Results for films that contain gallium: mean nearest-neighbour distance and surface energy

The following table holds calculated values of the mean nearest-neighbour distance and surface energy for 11 films that contain gallium. The calculations were done with MACE-MPA-0 in MACE.

| crystal | crystal structure | film | mean nearest-neighbour distance (Å) | surface energy (J/m²) |
|---|---|---|---|---|
| GaIn3N4(010) | Cm | 5.2 Å | 2.026 | 1.3 |
| VGaC2(11-20) | R3m | 4.9 Å | 1.865 | 1.6 |
| AlGaO3(11-20) | R-3 | 4.9 Å | 1.840 | 1.5 |
| GaInO3(0001) | R-3 | 14.1 Å | 2.006 | 1.2 |
| GaCuSe2(110) | I-42d | 7.9 Å | 2.390 | 0.4 |
| GaAlAs2(11-20) | R3m | 8.0 Å | 2.458 | 0.6 |
| Ga2O3(10-11) | R-3c | 8.3 Å | 1.862 | 1.2 |
| Al2GaAs3(010) | Imm2 | 18.3 Å | 2.462 | 0.7 |
| GaBP2(11-20) | P3m1 | 7.0 Å | 2.039 | 0.4 |
| Ga2SbAs(11-20) | R3m | 6.4 Å | 2.509 | 0.5 |
| Al4GaP5(100) | I-4m2 | 5.8 Å | 2.327 | 0.8 |

The surface energy and the mean nearest-neighbour distance broadly run in opposite directions: the crystals with a higher surface energy mostly have a smaller mean nearest-neighbour distance. Against this tendency, Al2GaAs3(010) has a higher surface energy than GaBP2(11-20) (0.7 J/m² against 0.4 J/m²) and still a larger mean nearest-neighbour distance (2.462 Å against 2.039 Å). The largest mean nearest-neighbour distance in the table is found for Ga2SbAs(11-20) (2.509 Å), and the smallest for AlGaO3(11-20) (1.840 Å).